### Mean nearest-neighbour distance and density of crystals that contain titanium from calculation

The mean nearest-neighbour distance and density in this table belong to 13 crystals that contain titanium and result from calculations with r2SCAN in the unnamed code. The mean atomic mass is not a result of the calculations. It follows directly from the formula.

| crystal | mean nearest-neighbour distance (Å) | mean atomic mass (u) | density (g/cm³) |
|---|---|---|---|
| BaTiO3 (Amm2) | 2.0635 | 47 | 5.946 |
| TiNb2WC4 (P3m1) | 2.0688 | 58 | 7.592 |
| TiMo3N2 (Imm2) | 2.0879 | 61 | 8.476 |
| SrCaTi2O6 (P4/mmm) | 2.0922 | 32 | 4.542 |
| Ti2MoN3 (I4/mmm) | 2.1092 | 39 | 6.679 |
| TiVMo2N4 (P3m1) | 2.1138 | 43 | 7.516 |
| Ba2ZrTiO6 (Amm2) | 2.1287 | 51 | 6.011 |
| Ti3C2N (P-3m1) | 2.1334 | 30 | 5.072 |
| TiCo4Mo5Si6 (Amm2) | 2.3207 | 58 | 7.483 |
| TiS2 (P4_2/mnm) | 2.3693 | 37 | 3.158 |
| Ti3Ni4 (R-3) | 2.4294 | 54 | 6.986 |
| TiCu2Mo (P-6m2) | 2.6591 | 68 | 8.063 |
| Ti6NbCu4Mo (Pmmm) | 2.6666 | 61 | 6.707 |

As the density rises, the mean atomic mass tends to rise too. TiVMo2N4 does not fit this tendency: its density is higher than that of Ti6NbCu4Mo (7.516 g/cm³ against 6.707 g/cm³), yet its mean atomic mass is lower, 43 u against 61 u. Why is Ti6NbCu4Mo less dense than TiVMo2N4 when its atoms weigh more? Its atoms occupy 15.07 Å³ each, while those of TiVMo2N4 occupy 9.58 Å³, and this more than makes up for the extra mass. Split the table into the 6 crystals that contain molybdenum and the rest. The mean density is 7.487 g/cm³ in the first group and 5.615 g/cm³ in the second.